This table covers 15 crystals of three elements. It shows density, mean nearest-neighbour distance and formation energy. These were computed with PET-OMat-S, using UPET. Mean atomic mass comes from the formula alone. No calculation is needed.

| crystal | density (g/cm³) | mean nearest-neighbour distance (Å) | formation energy (eV/atom) | mean atomic mass (u) |
|---|---|---|---|---|
| AlBN2 (P-4m2) | 3.33 | 1.70 | -1.016 | 16 |
| GaIn2N3 (Cm) | 6.49 | 2.06 | -0.118 | 57 |
| Sc2AgS4 (I4/mmm) | 3.54 | 2.34 | -0.749 | 47 |
| Nb2VC (P6_3/mmc) | 7.10 | 2.36 | -0.160 | 62 |
| AlNi2Cu3 (Pm) | 7.82 | 2.50 | -0.059 | 56 |
| TiNb2Co9 (Cmmm) | 8.91 | 2.54 | -0.190 | 64 |
| Al2CuRh (P4/mmm) | 6.80 | 2.59 | -0.641 | 55 |
| Zn3Se2S (Immm) | 5.77 | 2.60 | -0.427 | 64 |
| Li3SbSe3 (R-3) | 3.84 | 2.61 | -0.868 | 54 |
| Ge5Sn2Pb (R3m) | 5.76 | 2.62 | 0.128 | 101 |
| GaIn5As6 (P3m1) | 5.27 | 2.63 | -0.233 | 91 |
| ZrHfS (Imm2) | 8.39 | 2.64 | -1.053 | 101 |
| MnZn2Te3 (Imm2) | 5.20 | 2.69 | -0.359 | 95 |
| Mg2AgSn2 (I4_1/amd) | 5.40 | 2.87 | -0.107 | 79 |
| BaY2Zr (P-6m2) | 4.99 | 3.37 | 0.233 | 102 |

Crystals with a higher mean atomic mass mostly have a larger mean nearest-neighbour distance as well. The tendency does not hold for Nb2VC and Li3SbSe3. The mean atomic mass is 62 u for Nb2VC and 54 u for Li3SbSe3. The mean nearest-neighbour distance is 2.36 Å for Nb2VC and 2.61 Å for Li3SbSe3, so smaller for Nb2VC. Ge5Sn2Pb versus Mg2AgSn2 is likewise an exception. Mean atomic mass: 101 u for Ge5Sn2Pb, 79 u for Mg2AgSn2. So Ge5Sn2Pb has the higher mean atomic mass. Mean nearest-neighbour distance: 2.62 Å for Ge5Sn2Pb, 2.87 Å for Mg2AgSn2. So its mean nearest-neighbour distance is smaller.